### Crystals of two elements: density of states near the Fermi level, Fermi velocity and mean nearest-neighbour distance

For 7 crystals of two elements, the table gives density of states near the Fermi level, Fermi velocity and mean nearest-neighbour distance. The values come from WC calculations that I run in Quantum ESPRESSO. No calculation goes into the mean atomic mass. The formula fixes it.

| crystal | mean atomic mass (u) | DOS within 0.2 eV of the Fermi level (states/eV per atom) | mean Fermi velocity (×10⁵ m/s) | mean nearest-neighbour distance (Å) |
|---|---|---|---|---|
| CoSi (zinc blende) | 43.5 | 0.5 | 5.83 | 2.1783 |
| LiAl (Fd-3m) | 17.0 | 0.2 | 5.52 | 2.7401 |
| CoSi (NiAs type) | 43.5 | 0.5 | 5.37 | 2.2996 |
| NbTe (NiAs type) | 110.3 | 0.5 | 3.96 | 2.7711 |
| FeN (zinc blende) | 34.9 | 0.6 | 3.73 | 1.8109 |
| TiTa (P4/nmm) | 114.4 | 1.8 | 3.36 | 2.8024 |
| NiPt (R-3m) | 126.9 | 1.5 | 3.35 | 2.6073 |

On the whole, the Fermi velocity falls as the density of states near the Fermi level rises: where the density of states near the Fermi level is higher, the Fermi velocity tends to be lower. CoSi (zinc blende) and LiAl go against this: CoSi (zinc blende) has the higher density of states near the Fermi level (0.5 states/eV per atom against 0.2 states/eV per atom), yet its Fermi velocity is higher, 5.83 ×10⁵ m/s against 5.52 ×10⁵ m/s. Of all the crystals here, TiTa comes out with the highest density of states near the Fermi level (1.8 states/eV per atom), while LiAl has the lowest (0.2 states/eV per atom).